The density of states near the Fermi level, layer spacing and maximum atomic spin moment of sheets that contain sulfur from calculation

The table lists the density of states near the Fermi level, layer spacing and maximum atomic spin moment of 7 sheets that contain sulfur. All values were calculated with PBE+D3(BJ) in VASP.

| crystal | form | DOS within 0.2 eV of the Fermi level (states/eV per atom) | layer spacing (Å) | max. spin moment of an atom (μB) |
|---|---|---|---|---|
| TaVSnS6 | 2 layers | 0.52 | 5.54 | 1.240 |
| CoSO | 2 layers | 1.17 | 4.57 | 0.110 |
| V2AsPS6 | 2 layers | 0.52 | 6.10 | 1.803 |
| VS2 | turned 180°, S over a hollow | 0.41 | 5.69 | 0.788 |
| Cr2SeS2 | turned 180°, S over Cr | 0.67 | 9.55 | 2.272 |
| NbVS4 | 2 layers | 0.51 | 5.87 | 0.962 |
| HfVS4 | 4 layers | 0.45 | 5.61 | 1.041 |

Where the maximum atomic spin moment is larger, the layer spacing is mostly larger too. An exception appears with TaVSnS6 and VS2. With 1.240 μB, TaVSnS6 has the larger maximum atomic spin moment, while VS2 has 0.788 μB. The layer spacing of TaVSnS6, 5.54 Å, is smaller than the 5.69 Å of VS2. The layer spacing ranges from 4.57 Å for CoSO to 9.55 Å for Cr2SeS2.